**Calculated formation energy and volume per atom for a set of crystals of space group P4/mmm**

The following table summarizes calculated formation energy and volume per atom for 10 crystals of space group P4/mmm. The calculations employed PBE as implemented in the unnamed code.

```
crystal,formation energy (eV/atom),volume per atom (Å³)
RbYCr2O6,-2.18,11.270
Ti2GaCuO6,-1.70,11.381
Hf3GeO8,-2.71,10.717
Hf3SnO8,-2.86,11.122
TiIn2MoO6,-1.77,12.509
Ge2TeS,-0.05,23.973
Ca2HfRuO6,-2.41,12.998
NaGaTeSe,-0.35,24.949
Pt5SnPb,-0.19,18.618
SrEuO2,-2.73,16.907
```

Crystals with a larger volume per atom tend to have a higher formation energy. This tendency is not without exceptions. Although SrEuO2 has the larger volume per atom (16.907 Å³ against 11.270 Å³ for RbYCr2O6), its formation energy of -2.73 eV/atom is lower than that of RbYCr2O6, -2.18 eV/atom. Likewise, Ca2HfRuO6 does not follow the trend when compared with Ti2GaCuO6: its volume per atom is larger (12.998 Å³ against 11.381 Å³), whereas its formation energy, at -2.41 eV/atom, is lower than the -1.70 eV/atom of Ti2GaCuO6. Of all entries, NaGaTeSe shows the largest volume per atom, 24.949 Å³, whereas the volume per atom of Hf3GeO8, 10.717 Å³, is the smallest.

As PBE commonly overestimates volumes by a small amount, the derived densities tend to fall slightly short of measurement. Whether all of these crystals can actually be made is not determined by calculations of this type, and some exist only in theory.